Data on crystals of space group P3m1: volume per atom, elastic constant C12 and elastic constant C11

The table below lists the volume per atom, elastic constant C12 and elastic constant C11 of 17 crystals of space group P3m1, calculated with MACE-MPA-0 in MACE 0.3.16.

```
crystal,volume per atom (Å³),C12 (GPa),C11 (GPa)
NiRh2Ru,13.32,197,466
Ti4W3MoC4N4,10.12,194,490
Co2NiRu,11.80,167,374
Co3Ni2Pd,11.82,141,345
CoNiPdSi6,14.19,131,220
Al3NiCuPt,13.23,129,242
CuGeO2,13.06,125,113
MnFePd9Pt,15.21,119,266
Ti3Al2MoN2,13.11,89,305
Ag5Pd4Sn3,18.01,81,142
AlGa3In4N8,13.76,81,206
Ge3Sn5C4,19.40,62,109
Ge7Pb,25.48,42,103
MgZnHgS3,23.49,40,87
MgHgTeSe,32.69,33,59
GaBSbN,15.91,33,84
BaZn2AsP,23.74,32,101
```

- Where the elastic constant C11 is higher, the elastic constant C12 is in most cases higher too.
- For Ti3Al2MoN2 and CoNiPdSi6, the tendency is reversed. Although Ti3Al2MoN2 has the higher elastic constant C11 (305 GPa against 220 GPa), its elastic constant C12 of 89 GPa is lower than that of CoNiPdSi6, 131 GPa.
- The elastic constant C11 ranges from 59 GPa for MgHgTeSe to 490 GPa for Ti4W3MoC4N4.
- Averaged over the 5 crystals that contain nickel, the elastic constant C11 is 329 GPa, compared with 172 GPa for the rest.